# Calculated volume per atom and density for crystals of space group I4_1/amd

The volume per atom and density of 9 crystals of space group I4_1/amd were calculated with PBE, using the unnamed code, and are given in the table. Mean atomic mass is taken from the formula alone.

| crystal | volume per atom (Å³) | mean atomic mass (u) | density (g/cm³) |
|---|---|---|---|
| Cr | 12.3 | 52.0 | 7.0 |
| Os | 16.1 | 190.2 | 19.6 |
| NbP2 | 16.2 | 51.6 | 5.3 |
| Mo | 16.9 | 96.0 | 9.4 |
| Al | 17.5 | 27.0 | 2.6 |
| SrB | 21.5 | 49.2 | 3.8 |
| Sc | 24.8 | 45.0 | 3.0 |
| Na | 38.5 | 23.0 | 1.0 |
| K | 76.5 | 39.1 | 0.8 |

A higher density generally goes with a higher mean atomic mass here, though not in every case. Compare Al and K. Al has a higher density (2.6 g/cm³ vs 0.8 g/cm³), but its mean atomic mass is lower: 27.0 u vs 39.1 u. The lower density of K comes from a larger volume per atom (76.5 Å³, against 17.5 Å³ for Al), which more than makes up for its heavier atoms.